Films that contain germanium: surface energy and ionisation energy

This table holds calculated values of the surface energy and ionisation energy for 12 films that contain germanium. The calculations were done in Quantum ESPRESSO at the PBE level.

| crystal | crystal structure | film | surface energy (J/m²) | ionisation energy (eV) |
|---|---|---|---|---|
| GeO2(100) | rutile | 6.7 Å | 0.794 | 8.443 |
| Cs2GeF6(110) | Fm-3m | 6.5 Å | 0.128 | 7.956 |
| HfGeO4(100) | Cmmm | 16.5 Å | 0.846 | 7.756 |
| Ge2N2O(010) | Cmc2_1 | 11.7 Å | 1.438 | 6.621 |
| Ge4Se5S3(100) | C2 | 15.3 Å | 0.279 | 5.746 |
| Si6GeC(010) | Cm | 7.4 Å | 1.232 | 4.938 |
| Ge2BiSbTe5(010) | Cm | 6.2 Å | 0.079 | 4.642 |
| Ge3C(11-20) | R3m | 3.7 Å | 0.390 | 4.566 |
| RuGeS(100) | Pmn2_1 | 7.4 Å | 1.293 | 4.535 |
| GePb2C(11-20) | R3m | 4.1 Å | 0.363 | 4.398 |
| Ge3SnPb2(100) | I-4m2 | 4.5 Å | 0.437 | 4.347 |
| HfPtGe2(100) | Pmn2_1 | 3.9 Å | 1.133 | 4.166 |

If we compare the surface energy with the ionisation energy, no consistent pattern appears for these crystals. The ionisation energy ranges from 4.166 eV for HfPtGe2(100) up to 8.443 eV for GeO2(100). If we separate out the 3 crystals that contain oxygen, their ionisation energy averages 7.607 eV. For the rest, the average is 5.033 eV.